We calculated the density of states near the Fermi level and maximum atomic spin moment for 19 crystals of space group P4/mmm, using PBEsol in VASP, and collected the results in the table that follows. The mean atomic mass column is different from the others, since it comes straight from the formula rather than from any calculation.

```
crystal,DOS within 0.2 eV of the Fermi level (states/eV per atom),mean atomic mass (u),max. spin moment of an atom (μB)
V2SiN,0.9,35.99,0.18
Hf2VNi,1.1,116.65,0.19
AlNi6Pd,1.3,60.70,0.45
NbCo2Pt,0.5,101.46,0.45
SrNi3O4,0.7,40.96,0.58
AlCo2Cu,1.2,52.10,0.62
V2MnFe,1.0,53.17,0.66
Co3BN3,0.7,32.80,0.68
Ni8PC,1.4,51.25,0.68
CsTiICl2,0.8,75.72,1.56
Ba2FeHgO4,0.2,74.39,2.67
Fe2NiPt,0.7,91.37,2.70
FeCo2Pt,1.0,92.20,2.73
Ba2TiFeO6,0.2,47.44,2.75
Fe5Co2Ni2Pt,1.1,70.96,2.79
MnCo3,1.2,57.93,2.93
Mn4Co3Pd,0.8,62.87,3.38
MnCd2,0.7,93.25,3.42
LaMnCu2,0.7,80.23,3.59
```

Of all the crystals here, the maximum atomic spin moment is largest for LaMnCu2 (3.59 μB) and smallest for V2SiN (0.18 μB). As far as this table goes, the density of states near the Fermi level and the maximum atomic spin moment have no clear connection.